For 6 crystals of three elements, the table gives the band gap and effective hole mass as calculated with TPSS using VASP. The geometries used here had been relaxed with r2SCAN+D3(BJ). The column of mean atomic mass is taken from the formula of each crystal.

| crystal | band gap (eV) | mean atomic mass (u) | hole mass (mₑ) |
|---|---|---|---|
| W3MoS12 (P4) | 0.876 | 64.51 | 1.67 |
| WMoS6 (P4cc) | 0.941 | 59.02 | 1.51 |
| Sn2Se3S (Pc) | 0.794 | 84.40 | 1.35 |
| MgSn5O6 (Pm) | 0.933 | 59.49 | 0.82 |
| HfSn3S8 (C2/m) | 0.683 | 65.92 | 0.75 |
| In4Se3S (Cm) | 0.674 | 91.03 | 0.22 |

The largest effective hole mass is found for W3MoS12 and the smallest for In4Se3S, with 1.67 mₑ and 0.22 mₑ. As a rule, the effective hole mass is larger where the band gap is larger, with some exceptions. WMoS6 has a larger band gap than W3MoS12 (0.941 eV against 0.876 eV). Its effective hole mass, at 1.51 mₑ, is nevertheless smaller than the 1.67 mₑ of W3MoS12. The band gap hardly separates WMoS6 from MgSn5O6 (0.941 eV against 0.933 eV), while the effective hole mass does (1.51 mₑ against 0.82 mₑ).